## Computed elastic constant C11, elastic constant C44 and longitudinal speed of sound for crystals of three elements

The following table contains calculated elastic constant C11, elastic constant C44 and longitudinal speed of sound for 18 crystals of three elements. The calculations were done with PET-MAD-S 1.6 in UPET. Note on the mean atomic mass: it follows from the formula and does not depend on the calculations.

| crystal | C11 (GPa) | C44 (GPa) | mean atomic mass (u) | longitudinal speed of sound (km/s) |
|---|---|---|---|---|
| CuAsN2 (I-42d) | 222.3 | 99 | 42 | 6.50 |
| LuB2C2 (P4/mbm) | 433.2 | 68 | 44 | 6.33 |
| HfTi3C4 (P4/mmm) | 461.6 | 161 | 46 | 8.07 |
| TiAl2Ag (P-6m2) | 144.8 | 59 | 52 | 5.50 |
| SiPbC2 (I-42d) | 251.1 | 142 | 65 | 6.13 |
| Ta2Nb3N5 (R-3m) | 344.9 | 153 | 71 | 5.64 |
| Cs2HF (R-3m) | 26.1 | 13 | 71 | 2.58 |
| NaAlTe2 (I-42d) | 48.5 | 13 | 76 | 3.03 |
| Cd2SeS (R-3m) | 115.4 | 34 | 84 | 4.24 |
| Mo2SbP (P-6m2) | 255.6 | 137 | 86 | 6.04 |
| Hf2Ta3C5 (I4/mmm) | 444.3 | 107 | 96 | 5.70 |
| ZnCd4Te5 (R3m) | 60.4 | 11 | 115 | 3.18 |
| Pb2NCl (R-3m) | 77.5 | 25 | 116 | 3.06 |
| Tl5CuSe8 (P-42m) | 40.5 | 22 | 123 | 2.65 |
| PtSbAs (P2_13) | 217.6 | 56 | 131 | 4.34 |
| Cs2HfI6 (Fm-3m) | 15.7 | 7 | 134 | 1.89 |
| LaAlHg2 (Heusler) | 84.5 | 8 | 142 | 2.89 |
| Tl3SbTe3 (R3m) | 20.4 | 6 | 160 | 1.77 |

In general, the elastic constant C44 is higher where the elastic constant C11 is higher, though not in every case. This does not hold for LaAlHg2 and Tl5CuSe8. Although the elastic constant C11 of LaAlHg2 is higher (84.5 GPa compared with 40.5 GPa), its elastic constant C44 of 8 GPa is lower than the 22 GPa of Tl5CuSe8. The 4 crystals that contain carbon have a mean elastic constant C44 of 120 GPa, compared with 46 GPa for the others. In this set, the elastic constant C44 is highest for HfTi3C4 and lowest for Tl3SbTe3.